Table of formation energy and degree of spin polarisation near the Fermi level for crystals of three elements

The table covers 9 crystals of three elements. For each one it lists the formation energy and degree of spin polarisation near the Fermi level, as calculated in GPAW 26.7.0 with PBE+D3(BJ).

| crystal | formation energy (eV/atom) | degree of spin polarisation (%) |
|---|---|---|
| Re2TeSe3 (P3m1) | -0.02 | 23 |
| ReTeS (P-6m2) | -0.08 | 13 |
| VBiSe4 (P-6m2) | -0.24 | 7 |
| VAsSe4 (P-6m2) | -0.25 | 26 |
| VSbSe4 (P-6m2) | -0.26 | 22 |
| Ni2CuI6 (C2/m) | -0.40 | 58 |
| VPtS4 (P2/m) | -0.61 | 80 |
| LaVSe4 (P-6m2) | -0.74 | 100 |
| VSeS (P-3m1) | -0.84 | 29 |

If we sort the table by degree of spin polarisation near the Fermi level, LaVSe4 comes out on top with 100 % and VBiSe4 at the bottom with 7 %. In most cases, going to a crystal with a higher formation energy brings a lower degree of spin polarisation near the Fermi level. Re2TeSe3 and VBiSe4 run against this: Re2TeSe3 has the higher formation energy (-0.02 eV/atom against -0.24 eV/atom), yet its degree of spin polarisation near the Fermi level is higher (23 % against 7 %). Going down a group changes one element at a time in VAsSe4 26 %, VSbSe4 22 %, VBiSe4 7 %, and the degree of spin polarisation near the Fermi level decreases at every step.